Crystals of space group P-6m2 that contain ruthenium: formation energy, density of states near the Fermi level, volume per atom and density

This table contains calculated values of formation energy, density of states near the Fermi level, volume per atom and density for 15 crystals of space group P-6m2 that contain ruthenium. All calculations were done in VASP using r2SCAN.

| crystal | formation energy (eV/atom) | DOS within 0.2 eV of the Fermi level (states/eV per atom) | volume per atom (Å³) | density (g/cm³) |
|---|---|---|---|---|
| IrRu3 | -0.030 | 0.738 | 13.693 | 15.0 |
| TaRuWC | -0.215 | 0.545 | 13.346 | 14.9 |
| IrRu7 | -0.019 | 0.747 | 13.638 | 13.7 |
| PtRu7 | 0.005 | 0.835 | 13.782 | 13.6 |
| PtRu9 | 0.005 | 0.850 | 13.738 | 13.4 |
| RhRu7 | -0.005 | 0.801 | 13.572 | 12.4 |
| RhRu9 | -0.001 | 0.828 | 13.572 | 12.4 |
| Ru9Mo | 0.020 | 0.827 | 13.757 | 12.1 |
| Ru3Mo | 0.059 | 0.919 | 14.042 | 11.8 |
| TiRuWC | -0.398 | 0.483 | 12.676 | 11.3 |
| NbRuMoC | -0.210 | 0.579 | 13.335 | 9.4 |
| RuMo2N3 | -0.111 | 0.532 | 10.142 | 9.1 |
| ZrRuN2 | -0.326 | 0.629 | 11.076 | 8.3 |
| Ru3Si2 | -0.121 | 0.933 | 14.616 | 8.2 |
| Zr3RuN4 | -1.132 | 0.497 | 11.585 | 7.7 |

- The highest density of states near the Fermi level in the table is that of Ru3Si2, 0.933 states/eV per atom, and the lowest is that of TiRuWC, 0.483 states/eV per atom.
- A larger volume per atom usually goes together with a higher density of states near the Fermi level in this table.
- This does not hold for IrRu3 and RhRu9: IrRu3 has the larger volume per atom of the two, 13.693 Å³ compared with 13.572 Å³, while its density of states near the Fermi level of 0.738 states/eV per atom is lower than the 0.828 states/eV per atom of RhRu9.
- TaRuWC and ZrRuN2 also deviate from the trend: TaRuWC has the larger volume per atom (13.346 Å³ against 11.076 Å³), but its density of states near the Fermi level is lower (0.545 states/eV per atom against 0.629 states/eV per atom).
- The mean density of states near the Fermi level is 0.536 states/eV per atom for the 3 crystals that contain carbon and 0.761 states/eV per atom for all other crystals in the table.